The numbers in this table are calculated, not measured: electron affinity, band gap and ionisation energy for 11 films that contain selenium, from PBE runs in GPAW 26.7.0. The structures used here were relaxed with PBEsol first.

```
crystal           crystal structure    film  electron affinity (eV)  band gap (eV)  ionisation energy (eV)
CdHgTeSe(11-20)                P3m1   8.9 Å                    4.27          1.099                    5.37
Sn2TeSe(11-20)                 R-3m   8.6 Å                    3.93          0.557                    4.49
ZnSe(10-10)                wurtzite  13.8 Å                    3.93          1.721                    5.65
SnSe(110)                 rock salt   8.4 Å                    3.83          0.653                    4.48
Pb5TeSe4(100)                  C2/m  12.6 Å                    3.67          0.692                    4.36
MgZnSe2(11-20)                 P3m1   8.2 Å                    3.57          2.462                    6.03
ScTlSe2(11-20)                 R-3m   3.9 Å                    3.49          1.980                    5.47
PbSe(001)                 rock salt  18.3 Å                    3.47          0.786                    4.26
Mg4TeSeS2(11-20)               P3m1   8.4 Å                    3.38          2.499                    5.88
Cd3TeSe2(11-20)                P3m1   4.4 Å                    3.37          2.148                    5.52
Zn2TeSe(11-20)                 P3m1   4.1 Å                    3.01          2.738                    5.75
```

In most cases the crystal with the higher ionisation energy also has the larger band gap. Sn2TeSe(11-20) and PbSe(001) don't fit this. The ionisation energy of Sn2TeSe(11-20) is higher (4.49 eV vs. 4.26 eV), but its band gap of 0.557 eV is smaller than the 0.786 eV of PbSe(001). Likewise for MgZnSe2(11-20) and Zn2TeSe(11-20): with 6.03 eV against 5.75 eV, MgZnSe2(11-20) has the higher ionisation energy, yet MgZnSe2(11-20) is the one whose band gap is smaller (2.462 eV vs. 2.738 eV).